**Point defects in crystals that contain oxygen: calculated gap between filled and empty levels and maximum atomic spin moment**

The table below collects the gap between filled and empty levels and maximum atomic spin moment of 8 point defects in crystals that contain oxygen, all of which were calculated at the PBEsol level with GPAW. Structural relaxation preceded the calculations and was performed with PBE.

```
crystal	crystal structure	defect	gap between filled and empty levels (eV)	max. spin moment of an atom (μB)
Ti2VGeO8	Cmm2	Ge-on-Ti antisite (site 2 of 2), cell of 24 atoms	0.000	0.89
LuVO4	I4_1/a	V vacancy, cell of 23 atoms	0.000	0.56
Ga3InO6	R3	In vacancy, cell of 39 atoms	0.000	0.31
TiO2	C2/m	12.5% N	0.075	0.27
Li2TaNbO6	R3	As-doped, cell of 40 atoms	0.537	0.23
Si2N2O	Cmc2_1	Sb-doped, cell of 30 atoms	0.396	0.19
ZrHfO4	I-4m2	Bi-doped, cell of 30 atoms	0.191	0.17
SnSiO4	P2	Sb-doped, cell of 36 atoms	0.354	0.17
```

Taken together, the entries show the gap between filled and empty levels falling as the maximum atomic spin moment grows in most cases, so that a larger maximum atomic spin moment mostly goes with a smaller gap between filled and empty levels. A counterexample is provided by As-doped Li2TaNbO6, whose maximum atomic spin moment is larger than that of Bi-doped ZrHfO4 (0.23 μB against 0.17 μB) while its gap between filled and empty levels is larger (0.537 eV against 0.191 eV).